For 13 crystals that contain iron, the Fermi velocity, maximum atomic spin moment and degree of spin polarisation near the Fermi level were calculated with WC in FLEUR, and the results are collected in the table. All structures used here had previously been relaxed with PBE. The mean atomic mass follows from the formula alone and does not come from the calculations.

| crystal | structure | mean Fermi velocity (×10⁵ m/s) | mean atomic mass (u) | max. spin moment of an atom (μB) | degree of spin polarisation (%) |
|---|---|---|---|---|---|
| Fe2Ni | I4/mmm | 3.55 | 56.79 | 2.5 | 30.9 |
| FeNi2Pt | R-3m | 3.25 | 92.08 | 2.7 | 64.3 |
| FeNiPtW | P4mm | 3.23 | 123.36 | 2.8 | 36.4 |
| FeNiPdPt | Pmmm | 3.23 | 104.01 | 3.2 | 54.0 |
| TaFeNiPt | P4mm | 3.16 | 122.64 | 2.9 | 46.4 |
| Fe2CoPt | R3m | 3.08 | 91.43 | 2.8 | 59.2 |
| MnFeNiPd | Pmmm | 2.88 | 68.97 | 3.4 | 55.6 |
| Fe2CoPd | R3m | 2.83 | 69.26 | 2.8 | 63.7 |
| FePd3 | Cu3Au type | 2.81 | 93.78 | 3.3 | 47.3 |
| CrFeNiPt | P4mm | 2.70 | 90.40 | 2.8 | 13.9 |
| Fe2CoNi | Cm | 2.60 | 57.33 | 2.6 | 57.9 |
| AlFe3 | Fm-3m | 2.48 | 48.63 | 2.4 | 46.8 |
| VFe2Sn | Heusler | 1.45 | 70.34 | 0.7 | 67.9 |

Knowing the degree of spin polarisation near the Fermi level of a crystal in this table says little about its Fermi velocity. Taking the 3 crystals that contain cobalt as a group, their mean degree of spin polarisation near the Fermi level is 60.3 %. The remaining crystals average 46.4 %.